Using UPET and PET-OMat-S, we obtained the bulk modulus, Poisson's ratio and longitudinal speed of sound of 10 crystals that contain iron, listed in the table that follows.

```
crystal         structure  bulk modulus (GPa)  Poisson's ratio  longitudinal speed of sound (km/s)
FeNiO2              Fd-3m                 163           0.3984                                5.87
ZnFeNiAu             Pmm2                 142           0.3690                                4.16
Fe9CoPt2           P4/mmm                 166           0.3359                                4.86
MnFeCo               Cmmm                 165           0.2912                                5.74
FePt               P4/mmm                 251           0.2581                                5.26
In6FeOs            Pmn2_1                  76           0.2527                                3.96
CdFeCoSb2P6O24         R3                  69           0.2362                                5.83
MnFe3Ni2Pd2          P4mm                 111           0.2321                                4.81
MnFeCo2Ni2           P4mm                  88           0.1846                                4.57
K2LiFeH6           P4/mmm                  29           0.1379                                5.69
```

On the whole, the bulk modulus rises with the Poisson's ratio. The trend does not hold for FeNiO2 and FePt. Although the Poisson's ratio of FeNiO2 is higher (0.3984 versus 0.2581), its bulk modulus (163 GPa) is lower than that of FePt (251 GPa). FePt has the highest bulk modulus in the table, at 251 GPa, and K2LiFeH6 has the lowest bulk modulus, at 29 GPa.